### Point defects in crystals that contain lanthanum: calculated distance to the site's neighbours and change in volume per atom

The distance to the site's neighbours and change in volume per atom given below for 20 point defects in crystals that contain lanthanum come from calculations with SevenNet-l3i5 in SevenNet.

| crystal | crystal structure | defect | mean distance to neighbours (Å) | change in volume (%) |
|---|---|---|---|---|
| La2Co3 | Cmce | 5.56% Fe | 2.41 | 0.42 |
| LaBr3 | P6_3/m | Se-doped, cell of 24 atoms | 2.97 | −0.13 |
| La2Zr2O7 | Fd-3m | Cl-doped, cell of 44 atoms | 2.69 | 4.15 |
| KLaTi2O6 | P4/mmm | Cl-doped, cell of 40 atoms | 2.33 | 3.21 |
| LaCeO2 | R-3m | Lu-doped, cell of 28 atoms | 2.33 | −1.98 |
| LaY3O6 | P3m1 | Ca-doped, cell of 40 atoms | 2.31 | 0.49 |
| LaIr3Ge2 | P6/mmm | Lu-doped, cell of 36 atoms | 3.40 | −0.72 |
| LaY2 | P-6m2 | 6.25% Ca | 3.63 | 0.58 |
| La3SnO3 | C2/m | Se-doped, cell of 28 atoms | 2.94 | 3.69 |
| LaRu3Si2 | P6/mmm | 16.7% Ga | 2.64 | 1.03 |
| Ba2LaTaO6 | R-3 | S-doped, cell of 30 atoms | 2.53 | 3.26 |
| La3InN | P4/mmm | 16.7% Bi, −1.2% biaxial strain in the (001) plane | 3.65 | 0.22 |
| LaYAl2O6 | R32 | Hf-doped, cell of 40 atoms | 2.18 | −2.08 |
| LaFeBi2O6 | R3 | Ge-doped, cell of 30 atoms | 2.00 | −3.99 |
| LaAlO3 | R-3c | Fe-doped, cell of 40 atoms | 1.99 | 1.25 |
| LaRu2P2 | I4/mmm | Co-doped, cell of 25 atoms | 2.26 | −0.73 |
| Li6LaYBi4 | P2/m | Se-doped, cell of 24 atoms | 3.15 | −1.34 |
| Ba2LaRuO6 | P-1 | S-doped, cell of 40 atoms | 2.32 | 2.18 |
| La3SbO3 | C2/m | Ge-doped, cell of 28 atoms | 3.80 | −1.04 |
| LaCrGe3 | P6_3/mmc | 25% W | 2.61 | 1.32 |

Sorting the crystals by distance to the site's neighbours gives no clear ordering of the change in volume per atom. Across the table, the distance to the site's neighbours ranges from 1.99 Å for Fe-doped LaAlO3 to 3.80 Å for Ge-doped La3SbO3.